The table below lists the elastic constant C12 and elastic constant C11 of 12 crystals that contain nitrogen. All values were calculated with PET-OMat-S in UPET 0.3.1.

| crystal | structure | C12 (GPa) | C11 (GPa) |
|---|---|---|---|
| WN | NiAs type | 302.6 | 558 |
| ZrHf2MoN4 | P4mm | 265.3 | 395 |
| W5Mo2N7 | P-6m2 | 211.5 | 589 |
| Hf5NbCN5 | P3m1 | 151.1 | 439 |
| Al4InN5 | R-3m | 141.4 | 469 |
| Ti4CrN3 | P6_3/mmc | 129.4 | 343 |
| GaB3P2N2 | P3m1 | 126.6 | 316 |
| Zr4CN3 | Pm-3m | 110.7 | 487 |
| B4AsPN2 | R3m | 108.7 | 339 |
| GePbAsN | P3m1 | 70.8 | 129 |
| VGeN2 | R-3m | 46.1 | 297 |
| Al3Ga2As4N | I-4m2 | 38.3 | 144 |

In most cases, a higher elastic constant C12 goes together with a higher elastic constant C11. The trend does not hold for ZrHf2MoN4 and Zr4CN3. Although ZrHf2MoN4 has the higher elastic constant C12 of the two (265.3 GPa against 110.7 GPa), its elastic constant C11 is lower than that of Zr4CN3 (395 GPa against 487 GPa).